The table holds elastic constant C44, c-axis thermal expansion coefficient at 300 K, static permittivity and Young's modulus for 6 crystals of space group R-3m. The values come from PBEsol calculations run in Quantum ESPRESSO 7.5.

```
crystal  C44 (GPa)  c-axis thermal expansion coefficient at 300 K (×10⁻⁶/K)  static relative permittivity  Young's modulus (GPa)
BaHgO2           5                                                        5                           8.2                   33.1
NaYS2           27                                                       26                          13.2                   78.4
Ca2NCl          36                                                       19                          13.5                  103.7
NaScO2          52                                                       19                          15.8                  185.6
Al4C3          105                                                        7                          17.3                  279.9
LiRhO2          35                                                       26                          23.7                  135.1
```

Where the elastic constant C44 is higher, the Young's modulus is mostly higher too. Ca2NCl and LiRhO2 do not fit. The elastic constant C44 is higher for Ca2NCl (36 GPa against 35 GPa), while the Young's modulus of Ca2NCl is lower (103.7 GPa against 135.1 GPa). Of all entries, Al4C3 has the highest Young's modulus, at 279.9 GPa, and BaHgO2 the lowest, at 33.1 GPa.